## Calculated band gaps for crystals of space group P-4m2 that contain nitrogen

For 9 crystals of space group P-4m2 that contain nitrogen, the band gaps given here were computed with PBEsol, using FLEUR. The crystal structures used here had been relaxed beforehand with PBE. Mean atomic masses are listed for reference. They follow from the formulas rather than from the calculations.

| crystal | band gap (eV) | mean atomic mass (u) |
|---|---|---|
| Al2PN | 0.000 | 24.7 |
| ScInN2 | 1.142 | 46.9 |
| Mn3NiN | 0.000 | 47.5 |
| GaAlN2 | 2.603 | 31.2 |
| B2PN | 0.357 | 16.7 |
| KLiTiN2 | 1.877 | 24.4 |
| Ga2AsN | 0.000 | 57.1 |
| KAgPbN2 | 0.000 | 76.4 |
| AlBN2 | 2.924 | 16.5 |

As a rule, though with exceptions, a crystal whose mean atomic mass is higher has a smaller band gap. Not every pair follows it, however. For GaAlN2 the mean atomic mass is 31.2 u and for B2PN it is 16.7 u, so GaAlN2 has the higher mean atomic mass, but its band gap of 2.603 eV is larger than the 0.357 eV found for B2PN.

The same pattern is broken again by ScInN2 and Al2PN. Here ScInN2 shows the higher mean atomic mass (46.9 u, while Al2PN has 24.7 u), and still the band gap of ScInN2, 1.142 eV, is larger than the 0.000 eV of Al2PN. Although Al2PN and KLiTiN2 are almost equal in mean atomic mass (24.7 u and 24.4 u), they differ markedly in band gap (0.000 eV and 1.877 eV). Averaged over the 3 crystals that contain aluminium, the band gap is 1.842 eV, against 0.563 eV for the rest.